The table lists density of states near the Fermi level and work function for 8 films that contain molybdenum, all calculated with vdW-DF-cx in SIESTA. Relaxation of the structures had been done with PBE, ahead of the calculations listed here.

| crystal | crystal structure | film | DOS within 0.2 eV of the Fermi level (states/eV per atom) | work function (eV) |
|---|---|---|---|---|
| WMoC(010) | P2_12_12 | 10.5 Å | 0.70 | 3.43 |
| WMo(100) | Cmmm | 6.3 Å | 1.24 | 3.51 |
| MoN(11-20) | P6_3/mmc | 4.3 Å | 0.46 | 4.03 |
| TiMoN2(10-10) | P-3m1 | 9.9 Å | 0.44 | 4.09 |
| Al4RuMo(100) | Cmmm | 6.8 Å | 0.75 | 4.24 |
| TiMoSi2Ge2(100) | C2 | 8.4 Å | 0.54 | 4.34 |
| VMo4(010) | Fmmm | 8.9 Å | 0.94 | 4.36 |
| W3MoSi8(010) | Cmmm | 11.8 Å | 0.46 | 4.48 |

In density of states near the Fermi level, the table spanned 0.44 states/eV per atom (TiMoN2(10-10)) to 1.24 states/eV per atom (WMo(100)). The work function and the density of states near the Fermi level did not follow each other in any clear way here. A similar work function (4.34 eV for TiMoSi2Ge2(100), 4.36 eV for VMo4(010)) did not mean a similar density of states near the Fermi level, which came out as 0.54 states/eV per atom and 0.94 states/eV per atom.